## Mean nearest-neighbour distance and formation energy of crystals of four elements

The table covers 9 crystals of four elements. Its columns give the mean nearest-neighbour distance and formation energy, as calculated with SevenNet-l3i5 in SevenNet.

```
crystal              mean nearest-neighbour distance (Å)  formation energy (eV/atom)
AlInBiP (P3m1)                                      2.54                     -0.1010
Al3Ni2Cu3Pd4 (P3m1)                                 2.50                     -0.4300
Zr3Ti3In2C2 (Pmmm)                                  2.36                     -0.6031
LaNbPb2O6 (Fm-3m)                                   2.26                     -2.0719
Ba3RuSn2O9 (P-3m1)                                  2.23                     -1.9991
Ba2BiSbO6 (C2/m)                                    2.21                     -2.0436
Sr2ZrHfO6 (P4/m)                                    2.20                     -3.3056
LiAg2AsO4 (I-42m)                                   1.96                     -0.9822
Hf2SiGeO8 (C2/m)                                    1.88                     -2.7177
```

AlInBiP has the highest formation energy in the table (-0.1010 eV/atom). The lowest belongs to Sr2ZrHfO6 (-3.3056 eV/atom). The mean nearest-neighbour distance and the formation energy tend to rise together. A larger mean nearest-neighbour distance usually goes with a higher formation energy. LaNbPb2O6 and LiAg2AsO4 are an exception. LaNbPb2O6 has the larger mean nearest-neighbour distance (2.26 Å against 1.96 Å). Yet its formation energy is lower, at -2.0719 eV/atom against -0.9822 eV/atom. Averaged over the 6 crystals that contain oxygen, the formation energy is -2.1867 eV/atom. Averaged over the others, it is -0.3780 eV/atom.